Outward shift of the neighbours and maximum shift of a host atom, calculated with GFN1-xTB in tblite, for 19 selenium vacancies in crystals that contain selenium. Values are below.

| crystal | crystal structure | defect | mean outward shift of neighbours (Å) | max. shift of a host atom (Å) |
|---|---|---|---|---|
| PbSe | I4/mmm | Se vacancy, +1% biaxial strain in the (001) plane, cell of 31 atoms | −0.02 | 0.175 |
| WMoSe4 | Pmma | Se vacancy (next to 1 Mo and 2 W), cell of 23 atoms | −0.11 | 0.183 |
| MoSe2 | P6_3/mmc | Se vacancy, +3.6% biaxial strain in the (0001) plane, cell of 23 atoms | −0.34 | 0.401 |
| WSeS | P3m1 | Se vacancy (site 4 of 4), cell of 35 atoms | −0.13 | 0.159 |
| W4Se3S5 | P3m1 | Se vacancy (site 2 of 3), cell of 35 atoms | −0.12 | 0.154 |
| TiSeS | – | Se vacancy, sheet, cell of 35 atoms | 0.37 | 0.376 |
| BeSe | zinc blende | Se vacancy, cell of 53 atoms | −0.11 | 0.114 |
| WMoSe3S | P3m1 | Se vacancy (site 3 of 3), cell of 23 atoms | −0.07 | 0.101 |
| TaMo3Se8 | – | Se vacancy (site 2 of 4), sheet, cell of 35 atoms | −0.19 | 0.355 |
| TiSe2 | – | Se vacancy, sheet, cell of 35 atoms | 0.40 | 0.406 |
| WMo3Se8 | P-6m2 | Se vacancy (site 1 of 4), cell of 35 atoms | −0.18 | 0.221 |
| Mo3Se2S4 | – | Se vacancy, sheet, cell of 35 atoms | −0.09 | 0.251 |
| Be4TeSe3 | P-43m | Se vacancy, cell of 31 atoms | −0.10 | 0.115 |
| TaWMo2Se8 | P3m1 | Se vacancy (site 8 of 8), cell of 35 atoms | −0.20 | 0.269 |
| W3MoSe7S | P3m1 | Se vacancy (site 4 of 7), cell of 35 atoms | −0.15 | 0.188 |
| PtSe2 | CdI2 type | Se vacancy, +1.6% biaxial strain in the (0001) plane, cell of 26 atoms | −0.36 | 0.373 |
| Ti3SnSe8 | – | Se vacancy (next to 3 Ti), sheet, cell of 35 atoms | 0.42 | 0.427 |
| WMo3Se6S2 | P3m1 | Se vacancy (site 4 of 6), cell of 35 atoms | −0.19 | 0.235 |
| ZrSe2 | Pca2_1 | Se vacancy (3-fold site), cell of 23 atoms | 0.12 | 0.288 |

No clear link between outward shift of the neighbours and maximum shift of a host atom in this table.